**Band gaps of crystals of space group R-3m that contain chlorine: calculated values**

The band gaps of 8 crystals of space group R-3m that contain chlorine were obtained from PBE calculations performed with FLEUR MaX-R8.1 and are collected in the table. The calculations were based on structures relaxed in advance with PBEsol. The mean atomic mass was determined from the formula of each crystal, not from the calculations.

```
crystal     mean atomic mass (u)  band gap (eV)
Li5BrCl4                    25.6           5.28
RbKCl2                      48.9           5.16
K5BrCl4                     41.7           4.70
Na5BrCl4                    33.7           4.31
Cs2LiScCl6                  53.0           3.89
NaAgCl2                     50.4           2.56
Tl2BrCl                    131.0           2.07
CuAgCl2                     60.6           0.16
```

Where the band gap is larger, the mean atomic mass is mostly lower. Not every pair fits. For RbKCl2 the band gap is 5.16 eV and the mean atomic mass is 48.9 u. For Na5BrCl4 they are 4.31 eV and 33.7 u. The mean atomic mass of RbKCl2 is higher, although its band gap is larger.

Descending one group in the series Li5BrCl4 5.28 eV, Na5BrCl4 4.31 eV, K5BrCl4 4.70 eV, with all other elements unchanged, the band gap is not altered in a consistent direction. Among the crystals listed, the band gap is largest for Li5BrCl4, at 5.28 eV, and smallest for CuAgCl2, at 0.16 eV.

Band gaps calculated with PBE are usually smaller than measured ones.